### Calculated density of states near the Fermi level and Fermi velocity of crystals of three elements

In the following table, 15 crystals of three elements are compared by their density of states near the Fermi level and Fermi velocity, as calculated with PW91 in FLEUR. The geometries come from an earlier relaxation with PBEsol. Unlike the other columns, the mean atomic mass is derived from the formula rather than from the calculations.

```
crystal,structure,DOS within 0.2 eV of the Fermi level (states/eV per atom),mean Fermi velocity (×10⁵ m/s),mean atomic mass (u)
ZrVC2,R-3m,0.438,4.0,41.5
NbGaNi2,P4/mmm,0.680,4.5,70.0
Co2NiPt,Cmmm,1.066,3.3,92.9
Ni2CuSn,Heusler,0.524,6.4,74.9
VMoC2,R-3m,0.563,5.1,42.7
GaCu2Ag,F-43m,0.268,12.1,76.2
InAu2Bi,P-6m2,0.348,10.3,179.4
ZrGeN2,P4/mmm,0.389,6.9,48.0
WMoN,R3m,0.547,4.0,97.9
ZnCo2Sn,P4/mmm,0.594,3.0,75.5
CaCuO2,P4/mmm,0.174,6.7,33.9
Co2NiSn,F-43m,1.537,1.8,73.8
NbInNi2,P4/mmm,0.729,3.1,81.3
NiCu2Sn,F-43m,0.371,8.7,76.1
GePb2C,P3m1,0.404,4.1,124.8
```

At 1.537 states/eV per atom, Co2NiSn has the highest density of states near the Fermi level in the table, and CaCuO2, at 0.174 states/eV per atom, has the lowest. In most cases, a crystal with a higher density of states near the Fermi level than another has the lower Fermi velocity of the two.

Compared with ZrVC2, VMoC2 has a higher density of states near the Fermi level (0.563 states/eV per atom versus 0.438 states/eV per atom) but a higher Fermi velocity (5.1 ×10⁵ m/s versus 4.0 ×10⁵ m/s), contrary to the general pattern. Separating the 3 crystals that contain cobalt from the rest gives mean density of states near the Fermi level values of 1.066 states/eV per atom and 0.453 states/eV per atom respectively.